This table holds the mean nearest-neighbour distance, formation energy and density of 6 crystals that contain selenium. The numbers come from r2SCAN calculations run in VASP 6.6.1. The mean atomic mass does not come from the calculations. You can get it from the formula alone.

| crystal | mean atomic mass (u) | mean nearest-neighbour distance (Å) | formation energy (eV/atom) | density (g/cm³) |
|---|---|---|---|---|
| Sn4PbTe4Se (I4/mmm) | 127 | 3.13 | −0.34 | 6.6 |
| Sn4Te3Se (P4/mmm) | 117 | 3.09 | −0.28 | 6.3 |
| Hg5Te4Se (I-4m2) | 159 | 2.80 | −0.20 | 7.7 |
| Sn4Se5S3 (Cm) | 80 | 2.64 | −0.44 | 5.2 |
| MgAlGaSe4 (R3m) | 62 | 2.47 | −0.91 | 4.3 |
| Zn4Se3S (Cm) | 66 | 2.39 | −0.87 | 5.0 |

The formation energy is highest for Hg5Te4Se (−0.20 eV/atom) and lowest for MgAlGaSe4 (−0.91 eV/atom). As a rule, a higher mean atomic mass comes with a higher formation energy. There may be exceptions. Take Sn4PbTe4Se and Sn4Te3Se. The mean atomic mass of Sn4PbTe4Se is higher (127 u vs. 117 u), but its formation energy is lower (−0.34 eV/atom vs. −0.28 eV/atom). This goes against the trend. Take the 3 crystals that contain tellurium. On average, their formation energy is −0.27 eV/atom. The other crystals average −0.74 eV/atom.